## Refractive index, minimum optical phonon frequency, longitudinal speed of sound and elastic constant C44 for a set of crystals that contain chlorine

Each row is one of 10 crystals that contain chlorine. The columns give the refractive index, minimum optical phonon frequency, longitudinal speed of sound and elastic constant C44. These were calculated in the unnamed plane-wave code with PBEsol.

<table>
<tr><th>crystal</th><th>structure</th><th>long-wavelength refractive index</th><th>min. optical phonon at Γ (cm⁻¹)</th><th>longitudinal speed of sound (km/s)</th><th>C44 (GPa)</th></tr>
<tr><td>Cs4ZrGeCl12</td><td>R-3m</td><td>1.7</td><td>26.23</td><td>2.4</td><td>5.4</td></tr>
<tr><td>Rb2SnCl6</td><td>Fm-3m</td><td>1.7</td><td>17.94</td><td>2.6</td><td>8.4</td></tr>
<tr><td>Pb5Br8Cl2</td><td>P4/n</td><td>2.5</td><td>18.09</td><td>2.8</td><td>12.1</td></tr>
<tr><td>Rb4Br3Cl</td><td>Im-3m</td><td>1.7</td><td>25.01</td><td>2.8</td><td>7.5</td></tr>
<tr><td>Ba5Br8Cl2</td><td>P4/n</td><td>1.9</td><td>39.75</td><td>2.9</td><td>12.2</td></tr>
<tr><td>K4Br3Cl</td><td>Im-3m</td><td>1.7</td><td>31.80</td><td>3.3</td><td>6.1</td></tr>
<tr><td>Ba2ClF3</td><td>R3m</td><td>1.6</td><td>49.23</td><td>3.6</td><td>7.8</td></tr>
<tr><td>Ca5Br8Cl2</td><td>P4/n</td><td>2.0</td><td>36.75</td><td>3.8</td><td>14.5</td></tr>
<tr><td>Ca2ClF3</td><td>R3m</td><td>1.6</td><td>96.49</td><td>5.3</td><td>18.8</td></tr>
<tr><td>Li6BrClO2</td><td>P4/mmm</td><td>1.9</td><td>111.98</td><td>6.3</td><td>46.5</td></tr>
</table>

The minimum optical phonon frequency and the longitudinal speed of sound tend to rise together. A higher minimum optical phonon frequency mostly goes with a higher longitudinal speed of sound. One exception is Cs4ZrGeCl12. It has a higher minimum optical phonon frequency than Pb5Br8Cl2 (26.23 cm⁻¹ against 18.09 cm⁻¹), but a lower longitudinal speed of sound (2.4 km/s against 2.8 km/s). The minimum optical phonon frequency is highest for Li6BrClO2 (111.98 cm⁻¹) and lowest for Rb2SnCl6 (17.94 cm⁻¹).